# Computed mean nearest-neighbour distance, density of states near the Fermi level and work function across films with (0001) faces

This table brings together the mean nearest-neighbour distance, density of states near the Fermi level and work function of 12 films with (0001) faces. The numbers come from calculations with r2SCAN in VASP.

| crystal | crystal structure | film | mean nearest-neighbour distance (Å) | DOS within 0.2 eV of the Fermi level (states/eV per atom) | work function (eV) |
|---|---|---|---|---|---|
| In(0001) | hcp | 7.9 Å | 3.2753 | 0.498 | 4.110 |
| Ti(0001) | hcp | 20.9 Å | 2.8098 | 1.209 | 4.549 |
| HfTi3(0001) | P6_3/mmc | 7.0 Å | 2.8401 | 1.850 | 4.422 |
| NbSi2(0001) | P6_222 | 10.9 Å | 2.5756 | 0.732 | 4.057 |
| Ru(0001) | hcp | 12.9 Å | 2.5908 | 0.964 | 5.003 |
| V3S4(0001) | P6_3/m | 8.0 Å | 2.2701 | 0.863 | 4.794 |
| Ni3Sn(0001) | P6_3/mmc | 4.2 Å | 2.4734 | 1.560 | 4.698 |
| Cu3Sn(0001) | P6_3/mmc | 4.3 Å | 2.5865 | 0.507 | 4.439 |
| LiSc(0001) | – | 10 Å, Sc at the surface | 3.0527 | 1.215 | 3.886 |
| Hf(0001) | hcp | 7.5 Å | 3.0426 | 1.726 | 4.328 |
| TiNi3(0001) | P6_3/mmc | 10.3 Å | 2.4585 | 0.898 | 5.108 |
| Ni3S2(0001) | R32 | 7.0 Å | 2.2024 | 0.992 | 5.373 |

There is a general tendency for a larger mean nearest-neighbour distance to come with a smaller work function, with some exceptions. An exception to this trend shows up with Ti(0001) and NbSi2(0001). Although Ti(0001) has the larger mean nearest-neighbour distance of the two (2.8098 Å against 2.5756 Å), its work function is larger, at 4.549 eV against 4.057 eV.

Ru(0001) does not follow the tendency either. Its mean nearest-neighbour distance of 2.5908 Å is larger than the 2.4734 Å of Ni3Sn(0001), while its work function of 5.003 eV is larger than that of Ni3Sn(0001), which is 4.698 eV. In(0001) stands out with the largest mean nearest-neighbour distance in the table (3.2753 Å), and Ni3S2(0001) has the smallest mean nearest-neighbour distance (2.2024 Å).